# Formation energy and volume per atom of crystals of space group Ama2

For 8 crystals of space group Ama2, the formation energy and volume per atom were calculated at the PBEsol level using VASP 6.6.1. The results are collected in the following table. The mean atomic mass follows from the formula alone and is not computed.

```json
[
  {"crystal": "ZrZnCu2Se4", "mean atomic mass (u)": 74.95, "formation energy (eV/atom)": -0.625, "volume per atom (Å³)": 20.77},
  {"crystal": "NbCr2Ga", "mean atomic mass (u)": 66.66, "formation energy (eV/atom)": -0.051, "volume per atom (Å³)": 13.42},
  {"crystal": "Cu2HgSiTe4", "mean atomic mass (u)": 108.27, "formation energy (eV/atom)": -0.056, "volume per atom (Å³)": 27.46},
  {"crystal": "Cu2HgSnTe4", "mean atomic mass (u)": 119.60, "formation energy (eV/atom)": -0.104, "volume per atom (Å³)": 29.48},
  {"crystal": "CuInS2", "mean atomic mass (u)": 60.62, "formation energy (eV/atom)": -0.478, "volume per atom (Å³)": 20.77},
  {"crystal": "CdAg2SnS4", "mean atomic mass (u)": 71.89, "formation energy (eV/atom)": -0.342, "volume per atom (Å³)": 23.81},
  {"crystal": "Cu2ZnSnS4", "mean atomic mass (u)": 54.93, "formation energy (eV/atom)": -0.411, "volume per atom (Å³)": 19.55},
  {"crystal": "LiGa2CuS4", "mean atomic mass (u)": 42.27, "formation energy (eV/atom)": -0.769, "volume per atom (Å³)": 18.78}
]
```

Reading down the volume per atom column, the largest value is that of Cu2HgSnTe4, 29.48 Å³, and the smallest value is that of NbCr2Ga, 13.42 Å³. Crystals with a larger volume per atom tend to have a higher mean atomic mass as well. The trend does not hold for every pair. Cu2ZnSnS4 has the larger volume per atom (19.55 Å³ against 13.42 Å³), yet its mean atomic mass is lower than that of NbCr2Ga (54.93 u against 66.66 u).